The table lists the volume per atom, maximum zone-centre phonon frequency without LO shift and minimum direct gap of 7 crystals that contain sulfur, calculated with PBE in VASP.

```
crystal,structure,volume per atom (Å³),"max. phonon at Γ, no LO shift (cm⁻¹)",minimum direct gap (eV)
ScBiSO2,I4mm,16.2,514.5,2.2
Zr2HfTiS8,I-42m,20.5,387.1,0.7
MgCd2HgS4,Amm2,25.5,309.5,0.8
Zn4TeSe2S,P3m1,24.2,294.5,0.4
AgAsS2,R-3m,19.2,255.2,1.1
Pb3SeS2,P3m1,36.6,225.4,1.3
KLuTeS,R3m,29.6,220.8,2.1
```

Volume per atom and maximum zone-centre phonon frequency without LO shift mostly move in opposite directions in this set. MgCd2HgS4 has a larger volume per atom than AgAsS2, 25.5 Å³ against 19.2 Å³, but a higher maximum zone-centre phonon frequency without LO shift, 309.5 cm⁻¹ against 255.2 cm⁻¹. This runs against the trend. Of all entries, the maximum zone-centre phonon frequency without LO shift is highest for ScBiSO2, at 514.5 cm⁻¹, and lowest for KLuTeS, at 220.8 cm⁻¹. These calculations do not show whether all of these crystals can be made. Some exist only on paper.